## Crystals that contain bismuth: minimum optical phonon frequency and maximum zone-centre phonon frequency without LO shift

The table lists minimum optical phonon frequency and maximum zone-centre phonon frequency without LO shift for 8 crystals that contain bismuth, calculated with PET-OMat-S in UPET.

```json
[
  {"crystal": "TaPb2BiO6", "structure": "Fm-3m", "min. optical phonon at Γ (cm⁻¹)": -201.77, "max. phonon at Γ, no LO shift (cm⁻¹)": 793},
  {"crystal": "K2TaBiO6", "structure": "P4/mmm", "min. optical phonon at Γ (cm⁻¹)": -181.67, "max. phonon at Γ, no LO shift (cm⁻¹)": 684},
  {"crystal": "BiVO4", "structure": "Cmmm", "min. optical phonon at Γ (cm⁻¹)": -339.00, "max. phonon at Γ, no LO shift (cm⁻¹)": 648},
  {"crystal": "FeRuBi2O6", "structure": "C2/m", "min. optical phonon at Γ (cm⁻¹)": -242.06, "max. phonon at Γ, no LO shift (cm⁻¹)": 633},
  {"crystal": "SrBi2O6", "structure": "P-31m", "min. optical phonon at Γ (cm⁻¹)": 81.93, "max. phonon at Γ, no LO shift (cm⁻¹)": 546},
  {"crystal": "Cu2BiS3", "structure": "P2_1/c", "min. optical phonon at Γ (cm⁻¹)": 31.09, "max. phonon at Γ, no LO shift (cm⁻¹)": 405},
  {"crystal": "Ba2TaBiS6", "structure": "R-3", "min. optical phonon at Γ (cm⁻¹)": -68.04, "max. phonon at Γ, no LO shift (cm⁻¹)": 391},
  {"crystal": "Al2Ni4BiSb", "structure": "Pm", "min. optical phonon at Γ (cm⁻¹)": 96.16, "max. phonon at Γ, no LO shift (cm⁻¹)": 315}
]
```

In most pairs, the crystal with the higher maximum zone-centre phonon frequency without LO shift has the lower minimum optical phonon frequency. Compare TaPb2BiO6 with BiVO4. With 793 cm⁻¹, TaPb2BiO6 has a higher maximum zone-centre phonon frequency without LO shift than BiVO4 (648 cm⁻¹), and still its minimum optical phonon frequency of -201.77 cm⁻¹ is higher than that of BiVO4, which is -339.00 cm⁻¹. Likewise, K2TaBiO6 has a higher maximum zone-centre phonon frequency without LO shift than FeRuBi2O6 (684 cm⁻¹ and 633 cm⁻¹), but the minimum optical phonon frequency of K2TaBiO6 is higher, at -181.67 cm⁻¹ for K2TaBiO6 against -242.06 cm⁻¹ for FeRuBi2O6. For the minimum optical phonon frequency, the two ends of the table are BiVO4 at -339.00 cm⁻¹ and Al2Ni4BiSb at 96.16 cm⁻¹.

One point on the frequencies listed: a negative number marks an imaginary frequency, and that means the crystal is not stable in the structure shown.